## Crystals that contain oxygen: basal-plane lattice thermal conductivity at 300 K and effective electron mass

Calculations with r2SCAN in VASP gave the basal-plane lattice thermal conductivity at 300 K and effective electron mass of 15 crystals that contain oxygen. The table below shows the results.

| crystal | structure | basal-plane lattice thermal conductivity at 300 K (W/(m K)) | electron mass (mₑ) |
|---|---|---|---|
| HfO2 | P4_2/nmc | 4 | 0.86 |
| HfGeO4 | I4_1/a | 13 | 0.78 |
| TiO2 | I4_1/amd | 14 | 0.63 |
| BeO | wurtzite | 348 | 0.58 |
| AgBO2 | I-42d | 8 | 0.48 |
| SiO2 | rutile | 69 | 0.44 |
| KAs4BrO6 | P6/mmm | 5 | 0.39 |
| Mg4ZnO5 | I4/mmm | 25 | 0.38 |
| MgO | P4_2/mnm | 73 | 0.38 |
| KAs4IO6 | P6/mmm | 5 | 0.38 |
| Mg3ZnSi2O8 | R-3m | 15 | 0.37 |
| CaAlAsO | P6_3mc | 11 | 0.32 |
| Mg3ZnSn2O8 | R-3m | 21 | 0.28 |
| CaAlBiO | P6_3mc | 3 | 0.22 |
| SnO2 | rutile | 39 | 0.21 |

The basal-plane lattice thermal conductivity at 300 K of BeO is 348 W/(m K). This is the highest value in the table. The basal-plane lattice thermal conductivity at 300 K of CaAlBiO is the lowest, at 3 W/(m K). In this table, the basal-plane lattice thermal conductivity at 300 K and the effective electron mass show no clear relation.